### Calculated effective electron mass and minimum direct gap for crystals that contain nitrogen

For 11 crystals that contain nitrogen, I calculated the effective electron mass and minimum direct gap with PBEsol in Quantum ESPRESSO, and the results are in the table below.

```json
[
  {"crystal": "CaMg2N2 (P-3m1)", "electron mass (mₑ)": 0.218, "minimum direct gap (eV)": 2.149},
  {"crystal": "Zr3Si3N8 (P-6)", "electron mass (mₑ)": 0.470, "minimum direct gap (eV)": 2.061},
  {"crystal": "Li12CrMoN8 (P-4m2)", "electron mass (mₑ)": 3.988, "minimum direct gap (eV)": 1.926},
  {"crystal": "Zn4Si2GeSnN8 (P1)", "electron mass (mₑ)": 0.226, "minimum direct gap (eV)": 1.900},
  {"crystal": "Zr3Si3N8 (Pm)", "electron mass (mₑ)": 0.901, "minimum direct gap (eV)": 1.891},
  {"crystal": "ZrSi2Ge3N8 (C2)", "electron mass (mₑ)": 0.346, "minimum direct gap (eV)": 1.764},
  {"crystal": "AlGa4InN6 (Cm)", "electron mass (mₑ)": 0.166, "minimum direct gap (eV)": 1.398},
  {"crystal": "Sc4InN5 (R-3m)", "electron mass (mₑ)": 0.368, "minimum direct gap (eV)": 1.336},
  {"crystal": "Y2Ga3InN6 (P31m)", "electron mass (mₑ)": 0.162, "minimum direct gap (eV)": 1.258},
  {"crystal": "YIn3N4 (C2/m)", "electron mass (mₑ)": 0.110, "minimum direct gap (eV)": 0.589},
  {"crystal": "Al3AsPN (Imm2)", "electron mass (mₑ)": 0.153, "minimum direct gap (eV)": 0.406}
]
```

In terms of minimum direct gap, the range runs from 0.406 eV for Al3AsPN up to 2.149 eV for CaMg2N2. Broadly speaking, a crystal with a larger effective electron mass also has a larger minimum direct gap, but the pattern is not strict. Zr3Si3N8 (Pm) doesn't follow this. Its effective electron mass is larger than that of CaMg2N2 (0.901 mₑ against 0.218 mₑ), yet its minimum direct gap, 1.891 eV, is smaller than the 2.149 eV of CaMg2N2.

Calculations of this kind don't show whether all of these crystals can actually be made, and some of them exist only on paper.